I calculated the estimated Vickers hardness, volume per atom, bulk modulus and transverse speed of sound of 12 crystals that contain boron with PET-OMAD-S, using UPET 0.3.1, and the values are collected below.

| crystal | structure | estimated Vickers hardness (GPa) | volume per atom (Å³) | bulk modulus (GPa) | transverse speed of sound (km/s) |
|---|---|---|---|---|---|
| Al6GaBAs8 | P-42m | 6 | 21.58 | 72 | 3.238 |
| Ga2InBAs4 | Pm | 6 | 21.49 | 69 | 2.666 |
| Al5B2As7 | R3m | 6 | 20.27 | 77 | 3.221 |
| B6Sb5As | Cm | 11 | 17.06 | 105 | 3.433 |
| B4Sb3P | P-43m | 11 | 16.00 | 115 | 3.561 |
| InB3P4 | I-42m | 13 | 14.30 | 129 | 4.617 |
| Al2GaBP2N2 | Pm | 11 | 13.21 | 138 | 4.574 |
| AlGaBN3 | P3m1 | 15 | 9.25 | 221 | 4.676 |
| B2PN | P3m1 | 24 | 8.68 | 214 | 7.104 |
| B2PN | P-4m2 | 28 | 8.66 | 223 | 7.667 |
| B4PN3 | Cm | 35 | 7.27 | 276 | 8.363 |
| GaB3N4 | P-43m | 34 | 7.13 | 307 | 7.032 |

The bulk modulus and the volume per atom tend to run against each other: a higher bulk modulus mostly comes with a smaller volume per atom. This does not hold for Al6GaBAs8 and Ga2InBAs4. With 72 GPa against 69 GPa, Al6GaBAs8 has the higher bulk modulus, yet its volume per atom is larger: 21.58 Å³ against 21.49 Å³. The largest volume per atom I found is that of Al6GaBAs8 (21.58 Å³). The smallest volume per atom is that of GaB3N4 (7.13 Å³).